## Elastic constant C33 and minimum direct gap of crystals of space group P3m1

The table lists elastic constant C33 and minimum direct gap for 9 crystals of space group P3m1, calculated with r2SCAN+rVV10 in the unnamed plane-wave code.

| crystal | C33 (GPa) | minimum direct gap (eV) |
|---|---|---|
| GaAlN2 | 407.5 | 3.4 |
| Al4Se3S | 34.4 | 2.7 |
| CdPbI4 | 21.7 | 2.7 |
| AlGa5N6 | 406.2 | 2.6 |
| Pb3I5Br | 18.9 | 2.5 |
| Hf2SeS3 | 36.5 | 1.7 |
| TiAsCl | 36.6 | 1.2 |
| Pb3TeSeS | 74.1 | 0.7 |
| Cd2AsI | 38.6 | 0.2 |

In this table, minimum direct gap and elastic constant C33 show no clear relation to each other.